We calculated the densities of states near the Fermi level for 8 crystals that contain tin with PBE+D3 in Quantum ESPRESSO. The results are given in the table. All crystal structures had been relaxed beforehand with PBEsol. The mean atomic mass needed no calculation of the kind described above, since it followed from the formula alone.

\begin{tabular}{lrr}
\hline
crystal & mean atomic mass (u) & DOS within 0.2 eV of the Fermi level (states/eV per atom) \\
\hline
SnP (WC type) & 74.8 & 0.38 \\
NaSn2As2 (R-3m) & 82.1 & 0.32 \\
Cu3Ag3Sn2 (Pmm2) & 94.0 & 0.27 \\
CuAuSn2 (Pmma) & 124.5 & 0.35 \\
Ga2CuSnN4 (P-6m2) & 47.2 & 0.20 \\
In2Au3Sn (C2/m) & 156.5 & 0.29 \\
CdSn2As2 (R-3m) & 99.9 & 0.27 \\
SnP (rock salt) & 74.8 & 0.32 \\
\hline
\end{tabular}

Of all entries, SnP (WC type) had the highest density of states near the Fermi level (0.38 states/eV per atom) and Ga2CuSnN4 the lowest density of states near the Fermi level (0.20 states/eV per atom). We found no clear connection between mean atomic mass and density of states near the Fermi level among these crystals.